Results for sheets that contain sulfur: density of states near the Fermi level, interlayer binding energy and work function

For 7 sheets that contain sulfur, I calculated the density of states near the Fermi level, interlayer binding energy and work function with PBE+D3(BJ) as implemented in GPAW. The results are collected in the following table.

```
crystal,form,DOS within 0.2 eV of the Fermi level (states/eV per atom),binding energy of the two layers (J/m²),work function (eV)
TiS2,"turned 180°, S over S",0.137,0.340,5.846
B2TeS2,"turned 180°, S over B",0.298,0.412,3.668
HfTeS,"parallel, S over Te",0.323,0.276,5.217
Ta2SiS2,"turned 180°, S over S",0.346,0.383,5.091
VS2,"parallel, S over a hollow",0.378,0.554,5.956
TaS2,"turned 180°, S over a hollow",0.741,0.546,5.959
NbS2,"parallel, S over a hollow",0.849,0.527,6.090
```

Crystals with a higher interlayer binding energy tend to have a higher density of states near the Fermi level as well, although the trend is not without exceptions. This does not hold for VS2 and NbS2. Although the interlayer binding energy of VS2 is higher (0.554 J/m² compared with 0.527 J/m²), its density of states near the Fermi level of 0.378 states/eV per atom is lower than the 0.849 states/eV per atom of NbS2.